### Computed band gap and effective electron mass of crystals of space group I4/mmm

Using VASP 6.6.1 with MGGAC, we calculated the band gap and effective electron mass of 6 crystals of space group I4/mmm. Here are the numbers. The crystal structures used here had been relaxed beforehand with HSE06. Unlike the other columns, the mean atomic mass is simply worked out from the formula.

```
crystal    mean atomic mass (u)  band gap (eV)  electron mass (mₑ)
Ca2SnO4                    37.6            4.2                0.38
Ca2HfO4                    46.1            4.4                0.53
Ca2PbO4                    50.2            2.5                0.42
MgGe2SeS2                  52.1            0.8                0.18
MgSn2SeS2                  67.5            0.8                0.35
MgPb2SeS2                  97.0            1.6                0.32
```

There is a tendency for a larger band gap to come with a larger effective electron mass, with some exceptions. The trend does not hold for Ca2SnO4 and Ca2PbO4. The band gap is 4.2 eV for Ca2SnO4 and 2.5 eV for Ca2PbO4, while the effective electron mass is 0.38 mₑ for Ca2SnO4, which is smaller than the 0.42 mₑ of Ca2PbO4. For the series MgGe2SeS2 0.18 mₑ, MgSn2SeS2 0.35 mₑ, MgPb2SeS2 0.32 mₑ, going down the group does not move the effective electron mass consistently up or down.